Below are 15 crystals that contain manganese. Their mean nearest-neighbour distances come from calculations with MACE-MPA-0 in MACE 0.3.16. The mean atomic mass is not a calculated result. It follows from the formula.

| crystal | structure | mean nearest-neighbour distance (Å) | mean atomic mass (u) |
|---|---|---|---|
| Li4Mn4As3P | Amm2 | 2.468 | 42 |
| MgMn2GaNi4 | R-3m | 2.513 | 55 |
| Zr2V3Mn | R-3m | 2.665 | 65 |
| MnFe3NiPt3 | P2/m | 2.605 | 108 |
| MnFe2Si | R-3m | 2.416 | 49 |
| Ba2TiMnSb4 | I-4m2 | 3.057 | 108 |
| K2MnAuF6 | Fm-3m | 2.288 | 44 |
| Mn3Al4 | Immm | 2.517 | 39 |
| MnMo | CsCl type | 2.581 | 75 |
| MnCr2O4 | spinel | 2.044 | 32 |
| MnAlPt | P6_3/mmc | 2.576 | 92 |
| Mn2Co3Pd3 | P-4m2 | 2.594 | 76 |
| MnNiTe2 | P-3m1 | 2.739 | 92 |
| Mn2CdReGe2 | Cccm | 2.576 | 92 |
| MnSi | CsCl type | 2.400 | 42 |

Ba2TiMnSb4 has the largest mean nearest-neighbour distance in the table, at 3.057 Å. MnCr2O4 has the smallest mean nearest-neighbour distance, at 2.044 Å. Crystals with a larger mean nearest-neighbour distance mostly have a higher mean atomic mass as well. This is a trend, not a strict rule.

The trend does not hold for Zr2V3Mn and MnAlPt. Zr2V3Mn has a mean nearest-neighbour distance of 2.665 Å and MnAlPt one of 2.576 Å. Still, the mean atomic mass of Zr2V3Mn is lower: 65 u against 92 u. A similar mean nearest-neighbour distance does not mean a similar mean atomic mass. MnFe3NiPt3 and MnMo have 2.605 Å and 2.581 Å for mean nearest-neighbour distance. For mean atomic mass they have 108 u and 75 u.